# Crystals that contain tantalum and their densities of states near the Fermi level

Below are 9 crystals that contain tantalum. The columns give their densities of states near the Fermi level. These values come from AM05 calculations in Quantum ESPRESSO 7.5. All structures had been relaxed with PBE before this step. The mean atomic mass is a property of the formula. The calculations do not produce it.

| crystal | mean atomic mass (u) | DOS within 0.2 eV of the Fermi level (states/eV per atom) |
|---|---|---|
| TaAl4Co (R-3m) | 57.97 | 0.65 |
| Ti3TaSi2Ge2 (Pmmm) | 65.75 | 0.63 |
| Zr2TaN3 (P-3m1) | 67.57 | 0.37 |
| TiTa3VC5 (I4mm) | 70.17 | 0.40 |
| Ta2Nb2MoC5 (R-3m) | 70.37 | 0.40 |
| TaN (WC type) | 97.48 | 0.04 |
| Ta2N (P-31m) | 125.30 | 0.36 |
| TaCoRe (P3m1) | 142.03 | 1.12 |
| Ta2Sb (P6_3/mmc) | 161.22 | 0.77 |

The density of states near the Fermi level does not follow the mean atomic mass in any clear way here. The highest density of states near the Fermi level belongs to TaCoRe, with 1.12 states/eV per atom. The lowest belongs to TaN, with 0.04 states/eV per atom.